### Results table: maximum zone-centre phonon frequency without LO shift, maximum atomic spin moment and density of crystals of space group C2/m

The table below lists the maximum zone-centre phonon frequency without LO shift, maximum atomic spin moment and density of 10 crystals of space group C2/m, calculated with rVV10 in the unnamed plane-wave code.

| crystal | max. phonon at Γ, no LO shift (cm⁻¹) | max. spin moment of an atom (μB) | density (g/cm³) |
|---|---|---|---|
| O | 1495.0 | 0.6 | 1.54 |
| NiPS3 | 530.0 | 1.2 | 3.26 |
| MnPS3 | 526.4 | 4.3 | 2.90 |
| MgMnBr2Cl2 | 290.5 | 4.4 | 3.42 |
| CrBr2 | 256.1 | 3.5 | 4.32 |
| MnZnCl4 | 245.6 | 4.4 | 3.27 |
| CdNiCl4 | 241.8 | 1.5 | 3.84 |
| MnNiBr2Cl2 | 235.3 | 4.3 | 4.03 |
| MnZnBr2Cl2 | 231.9 | 4.3 | 3.96 |
| MnCoBr2Cl2 | 224.4 | 4.3 | 3.96 |

The highest maximum zone-centre phonon frequency without LO shift in the table belongs to O (1495.0 cm⁻¹), the lowest to MnCoBr2Cl2 (224.4 cm⁻¹). Crystals with a higher maximum zone-centre phonon frequency without LO shift mostly have a lower density, though not in every case.

Compare CrBr2 with MnZnBr2Cl2. The maximum zone-centre phonon frequency without LO shift of CrBr2 is higher (256.1 cm⁻¹ against 231.9 cm⁻¹), yet its density (4.32 g/cm³) is higher than that of MnZnBr2Cl2 (3.96 g/cm³). Of the crystals in the table, 6 contain chlorine. Their mean maximum zone-centre phonon frequency without LO shift is 244.9 cm⁻¹, compared with 701.9 cm⁻¹ for the remainder.